# Single layers: work function and density of states near the Fermi level

This page collects 11 single layers together with their work function and density of states near the Fermi level, which we calculated with LDA using Quantum ESPRESSO. The crystal structures used here had been relaxed beforehand with r2SCAN.

```
crystal   work function (eV)  DOS within 0.2 eV of the Fermi level (states/eV per atom)
PtS                      5.6                                                      0.547
MgC12                    3.7                                                      0.140
Zn3FeBr8                 5.4                                                      0.616
PtTe                     4.8                                                      0.606
TiSnSe3S                 6.1                                                      0.244
Re2MoS6                  4.3                                                      0.837
TiCl3                    5.3                                                      0.888
PtSe                     5.2                                                      0.620
Nb2PdSe6                 5.5                                                      0.218
MgGe12                   4.7                                                      0.445
Nb2PdS6                  5.9                                                      0.164
```

No clear trend links the density of states near the Fermi level to the work function in the data shown here.